## Change in volume per atom and density of states near the Fermi level in a set of point defects in crystals that contain nitrogen

The following table covers 14 point defects in crystals that contain nitrogen. Their change in volume per atom and density of states near the Fermi level are not measured values but results of HSE06 calculations that I carried out with the unnamed plane-wave code.

```
crystal     crystal structure                      defect  change in volume (%)  DOS within 0.4 eV of the Fermi level (states/eV per atom)
In8As5N3                I-4m2  Ge-doped, cell of 32 atoms                 0.084                                                      0.121
MoN                  P6_3/mmc                    2.78% Na                 0.219                                                      0.284
HfNb3Mo2N6               P3m1                     16.7% O                 3.938                                                      0.306
Ti2N                 I4_1/amd                     12.5% V                −1.907                                                      0.348
B7P2N5                    R3m                    14.3% Si                 7.080                                                      0.065
Ba6NO3F2                 C2/m  La-doped, cell of 36 atoms                −1.330                                                      0.213
Zr2InN               P6_3/mmc                     12.5% P                 2.919                                                      0.335
Sc3GeN2              P6_3/mmc   O-doped, cell of 36 atoms                −0.207                                                      0.181
Hf5N4                    R-3m  Ti-doped, cell of 36 atoms                −0.870                                                      0.363
WN                    WC type  Ti-doped, cell of 36 atoms                −0.441                                                      0.407
TiN                 rock salt  Cr-doped, cell of 32 atoms                −0.188                                                      0.281
TaN                   WC type  Ti-doped, cell of 36 atoms                −0.464                                                      0.162
Ti2GaN               P6_3/mmc  Al-doped, cell of 32 atoms                 0.141                                                      0.311
HfN                 rock salt                    6.25% Cd                 0.958                                                      0.242
```

Across this set, the change in volume per atom gives no reliable indication of the density of states near the Fermi level. Of the crystals in the table, B7P2N5 with 14.3% Si has the largest change in volume per atom (7.080 %) and Ti2N with 12.5% V the smallest (−1.907 %).